The table lists ionisation energy and surface energy for 15 films with (010) faces. I calculated all values with PBEsol in VASP 6.6.1.

| crystal | crystal structure | film | ionisation energy (eV) | surface energy (J/m²) |
|---|---|---|---|---|
| ScAlN2(010) | C2/m | 7.6 Å | 3.858 | 2.9 |
| Li2HfO3(010) | C2/c | 13.4 Å | 5.501 | 2.7 |
| Lu3InN4(010) | C2/m | 8.3 Å | 3.496 | 2.5 |
| GaIn3As2P2(010) | Cm | 6.2 Å | 5.099 | 0.7 |
| Al2GaIn2As5(010) | Cm | 8.3 Å | 5.132 | 0.6 |
| GaInS3(010) | Cc | 10.0 Å | 5.627 | 0.6 |
| GaIn2As2P(010) | Cm | 8.3 Å | 5.051 | 0.6 |
| TaCrO4(010) | Cmmm | 6.6 Å | 5.034 | 0.6 |
| AlGaIn3As5(010) | Cm | 8.4 Å | 5.026 | 0.6 |
| GaInAs2(010) | Cm | 10.4 Å | 4.894 | 0.6 |
| Zn5SeS4(010) | Cm | 7.7 Å | 5.968 | 0.5 |
| Ge3Te2S(010) | Cm | 6.1 Å | 4.737 | 0.4 |
| Zn4CdTeSe4(010) | Imm2 | 6.2 Å | 4.976 | 0.4 |
| AlGaS3(010) | C2/m | 7.2 Å | 5.339 | 0.2 |
| ZnHg2Te2S(010) | Imm2 | 4.4 Å | 4.759 | 0.2 |

The ionisation energy is highest for Zn5SeS4(010), with 5.968 eV, and lowest for Lu3InN4(010), with 3.496 eV. There is no obvious link between the ionisation energy and the surface energy in these data.